Data for point defects in crystals that contain chromium: calculated distance to the site's neighbours, maximum atomic spin moment and density of states near the Fermi level

The table below lists the distance to the site's neighbours, maximum atomic spin moment and density of states near the Fermi level of 10 point defects in crystals that contain chromium. All values were calculated with r2SCAN in VASP.

| crystal | crystal structure | defect | mean distance to neighbours (Å) | max. spin moment of an atom (μB) | DOS within 0.4 eV of the Fermi level (states/eV per atom) |
|---|---|---|---|---|---|
| CrS2 | Pa-3 | 6.25% Cl | 2.5609 | 2.89 | 0.18 |
| MgCr5Se8 | F-43m | V-doped, cell of 28 atoms | 2.4611 | 3.87 | 0.25 |
| CrCo2Si | Heusler | Mn-doped, cell of 32 atoms | 2.4234 | 3.20 | 0.42 |
| TiCrB4 | P6/mmm | Mg-doped, cell of 24 atoms | 2.3963 | 2.21 | 0.35 |
| Cr2HgS4 | spinel | Ga-doped, cell of 28 atoms | 2.3384 | 3.11 | 0.21 |
| Ti3CrN4 | P4/mmm | S-doped, cell of 32 atoms | 2.3186 | 2.83 | 0.42 |
| VCrSiC | R3m | 25% Ta | 2.1502 | 2.66 | 0.51 |
| CrO2 | P4_2/mnm | Ga-doped, cell of 24 atoms | 1.9528 | 2.24 | 0.29 |
| NbCrO4 | I-4m2 | 5% N | 1.9349 | 2.73 | 0.24 |
| Sr3CrN3 | P6_3/m | Fe-doped, cell of 28 atoms | 1.7650 | 2.04 | 0.20 |

The maximum atomic spin moment and the distance to the site's neighbours tend to go together here. Where the maximum atomic spin moment is larger, the distance to the site's neighbours is mostly larger as well. Compare NbCrO4 with 5% N with Mg-doped TiCrB4: the maximum atomic spin moment of NbCrO4 with 5% N is larger (2.73 μB against 2.21 μB), while its distance to the site's neighbours is smaller (1.9349 Å against 2.3963 Å). This runs against the tendency. Comparing Mn-doped CrCo2Si with CrS2 with 6.25% Cl gives one more exception: Mn-doped CrCo2Si has a larger maximum atomic spin moment, 3.20 μB against 2.89 μB, yet a smaller distance to the site's neighbours, 2.4234 Å against 2.5609 Å. Of the crystals listed, CrS2 with 6.25% Cl has the largest distance to the site's neighbours, at 2.5609 Å, and Fe-doped Sr3CrN3 has the smallest distance to the site's neighbours, at 1.7650 Å.